# Computed band gap and mean nearest-neighbour distance for a set of crystals that contain zinc

We calculate the band gap and mean nearest-neighbour distance of 12 crystals that contain zinc with PBE, using the unnamed code, and collect the results in the table below. Unlike the other columns, the mean atomic mass comes from the chemical formula, not from a calculation.

```
crystal     structure  band gap (eV)  mean atomic mass (u)  mean nearest-neighbour distance (Å)
ZnSnO2           Imma           1.56                 54.02                               2.0774
Mg4Zn3O7         R-3m           1.85                 28.95                               2.1383
MgZn6O7          C2/m           1.09                 37.76                               2.1479
Ba2ZnN2        I4/mmm           0.54                 73.61                               2.1498
Zn2Cd2SeS3       Amm2           0.97                 66.34                               2.4395
ZnCd3Se2S2         Cm           0.75                 78.08                               2.5072
HfMnZn           Ama2           0.00                 99.60                               2.5248
Zn2TeSe          P3m1           0.45                 84.33                               2.5350
TiZn2Ni2Au       P4mm           0.00                 82.16                               2.5703
ZnGaCuSb2        Pmmm           0.00                 88.43                               2.7274
Na6ZnAl2         C2/m           0.00                 28.59                               2.9556
Ba4ZnCdSn2       R-3m           0.00                120.57                               3.6250
```

The mean nearest-neighbour distance ranges from 2.0774 Å for ZnSnO2 up to 3.6250 Å for Ba4ZnCdSn2. In general, a larger band gap goes with a smaller mean nearest-neighbour distance in this table. Mg4Zn3O7 and ZnSnO2 go against the tendency. The band gap of Mg4Zn3O7 is larger (1.85 eV, compared with 1.56 eV), and still its mean nearest-neighbour distance is larger: 2.1383 Å compared with 2.0774 Å.